### A survey of change in volume per atom, density of states near the Fermi level and distance to the site's neighbours in point defects in crystals that contain tungsten

Calculations with PBE in VASP 6.6.1 supplied the change in volume per atom, density of states near the Fermi level and distance to the site's neighbours for the 13 point defects in crystals that contain tungsten listed here.

```json
[
  {"crystal": "Ta3WN4", "crystal structure": "P-6m2", "defect": "Bi-doped, cell of 32 atoms", "change in volume (%)": 3.301, "DOS within 0.4 eV of the Fermi level (states/eV per atom)": 0.1, "mean distance to neighbours (Å)": 2.41},
  {"crystal": "W2MoSi6", "crystal structure": "Immm", "defect": "16.7% Ge", "change in volume (%)": 2.130, "DOS within 0.4 eV of the Fermi level (states/eV per atom)": 0.2, "mean distance to neighbours (Å)": 2.68},
  {"crystal": "HfWN2", "crystal structure": "P-6m2", "defect": "5.56% O", "change in volume (%)": 0.167, "DOS within 0.4 eV of the Fermi level (states/eV per atom)": 0.2, "mean distance to neighbours (Å)": 2.28},
  {"crystal": "TaWSi4", "crystal structure": "C2/m", "defect": "Zr-doped, cell of 36 atoms", "change in volume (%)": 1.044, "DOS within 0.4 eV of the Fermi level (states/eV per atom)": 0.3, "mean distance to neighbours (Å)": 2.72},
  {"crystal": "NbV2WSi8", "crystal structure": "Pmmm", "defect": "Ti-doped, cell of 24 atoms", "change in volume (%)": 1.270, "DOS within 0.4 eV of the Fermi level (states/eV per atom)": 0.3, "mean distance to neighbours (Å)": 2.63},
  {"crystal": "Ta3Cr3W2N4", "crystal structure": "P4mm", "defect": "12.5% C", "change in volume (%)": 0.362, "DOS within 0.4 eV of the Fermi level (states/eV per atom)": 0.4, "mean distance to neighbours (Å)": 2.19},
  {"crystal": "ZrWN2", "crystal structure": "P-6m2", "defect": "Ta-doped, cell of 32 atoms", "change in volume (%)": 0.393, "DOS within 0.4 eV of the Fermi level (states/eV per atom)": 0.4, "mean distance to neighbours (Å)": 2.14},
  {"crystal": "WMoN2", "crystal structure": "P6_3/mmc", "defect": "12.5% Sn", "change in volume (%)": 2.111, "DOS within 0.4 eV of the Fermi level (states/eV per atom)": 0.4, "mean distance to neighbours (Å)": 2.32},
  {"crystal": "WB", "crystal structure": "I4_1/amd", "defect": "25% P", "change in volume (%)": 12.843, "DOS within 0.4 eV of the Fermi level (states/eV per atom)": 0.4, "mean distance to neighbours (Å)": 2.49},
  {"crystal": "TiTa2WSi4", "crystal structure": "Pmm2", "defect": "Mo-doped, cell of 32 atoms", "change in volume (%)": -0.382, "DOS within 0.4 eV of the Fermi level (states/eV per atom)": 0.5, "mean distance to neighbours (Å)": 2.78},
  {"crystal": "W3MoN4", "crystal structure": "P-6m2", "defect": "C-doped, cell of 24 atoms", "change in volume (%)": 0.035, "DOS within 0.4 eV of the Fermi level (states/eV per atom)": 0.5, "mean distance to neighbours (Å)": 2.20},
  {"crystal": "VCo2WSi2", "crystal structure": "Pmc2_1", "defect": "25% Ni", "change in volume (%)": 0.458, "DOS within 0.4 eV of the Fermi level (states/eV per atom)": 0.8, "mean distance to neighbours (Å)": 2.60},
  {"crystal": "VW", "crystal structure": "Cmmm", "defect": "12.5% Ti", "change in volume (%)": 1.097, "DOS within 0.4 eV of the Fermi level (states/eV per atom)": 1.0, "mean distance to neighbours (Å)": 2.72}
]
```

No consistent connection between change in volume per atom and distance to the site's neighbours can be read from these values.